For this numerical experiment the entropy at 298 K, volume per atom and density of 11 crystals that contain lithium were calculated with PBEsol, using Quantum ESPRESSO, and the results are collected in the following table.

```json
[
  {"crystal": "SrLi", "structure": "CsCl type", "entropy at 298 K (J/(K·mol of atoms))": 41.43, "volume per atom (Å³)": 36.8, "density (g/cm³)": 2.1},
  {"crystal": "LiZnSb", "structure": "half-Heusler", "entropy at 298 K (J/(K·mol of atoms))": 34.64, "volume per atom (Å³)": 20.7, "density (g/cm³)": 5.2},
  {"crystal": "LiAg", "structure": "CsCl type", "entropy at 298 K (J/(K·mol of atoms))": 33.73, "volume per atom (Å³)": 15.0, "density (g/cm³)": 6.3},
  {"crystal": "LiZn3", "structure": "P6_3/mmc", "entropy at 298 K (J/(K·mol of atoms))": 32.29, "volume per atom (Å³)": 13.5, "density (g/cm³)": 6.3},
  {"crystal": "Li2InRh", "structure": "F-43m", "entropy at 298 K (J/(K·mol of atoms))": 28.85, "volume per atom (Å³)": 15.0, "density (g/cm³)": 6.4},
  {"crystal": "LiMg", "structure": "WC type", "entropy at 298 K (J/(K·mol of atoms))": 28.68, "volume per atom (Å³)": 20.9, "density (g/cm³)": 1.2},
  {"crystal": "LiMg", "structure": "CsCl type", "entropy at 298 K (J/(K·mol of atoms))": 27.55, "volume per atom (Å³)": 19.9, "density (g/cm³)": 1.3},
  {"crystal": "Li2GaRh", "structure": "F-43m", "entropy at 298 K (J/(K·mol of atoms))": 25.84, "volume per atom (Å³)": 12.9, "density (g/cm³)": 6.0},
  {"crystal": "NaLi3S2", "structure": "Pn-3m", "entropy at 298 K (J/(K·mol of atoms))": 24.52, "volume per atom (Å³)": 17.5, "density (g/cm³)": 1.7},
  {"crystal": "LiZnN", "structure": "half-Heusler", "entropy at 298 K (J/(K·mol of atoms))": 17.74, "volume per atom (Å³)": 9.5, "density (g/cm³)": 5.0},
  {"crystal": "LiCoO2", "structure": "R-3m", "entropy at 298 K (J/(K·mol of atoms))": 13.17, "volume per atom (Å³)": 7.9, "density (g/cm³)": 5.1}
]
```

Within the table, SrLi has the highest entropy at 298 K, at 41.43 J/(K·mol of atoms), while LiCoO2 has the lowest, at 13.17 J/(K·mol of atoms). On the whole, the volume per atom is larger where the entropy at 298 K is higher, even if not every pair of crystals follows this pattern. One pair that departs from this trend is LiAg and LiMg (WC type). Although the entropy at 298 K of LiAg is higher (33.73 J/(K·mol of atoms) compared with 28.68 J/(K·mol of atoms)), its volume per atom of 15.0 Å³ is smaller than the 20.9 Å³ found for LiMg (WC type).